### Calculated density and elastic constant C33 of crystals of space group P3m1

Below are the calculated density and elastic constant C33 of 11 crystals of space group P3m1. All values were obtained with PET-OMAD-S in UPET.

\begin{tabular}{lrr}
\hline
crystal & density (g/cm³) & C33 (GPa) \\
\hline
V3Al2WC2 & 7.129 & 328 \\
TiWSeS & 9.469 & 312 \\
Si3Ge3SnC & 4.549 & 190 \\
Ga2InBiP2 & 5.731 & 108 \\
ZnBeHgTe3 & 6.493 & 97 \\
MgZn3Te2S2 & 4.597 & 97 \\
GePbC & 8.417 & 91 \\
CdHgTeSe & 6.875 & 74 \\
Mg2Cd4Te3Se3 & 5.050 & 69 \\
AlBiAsP & 5.180 & 68 \\
BaSrHgSb2 & 6.477 & 50 \\
\hline
\end{tabular}

No consistent relation between the density and the elastic constant C33 is apparent here. The highest density in the table belongs to TiWSeS, at 9.469 g/cm³. The lowest density belongs to Si3Ge3SnC, at 4.549 g/cm³.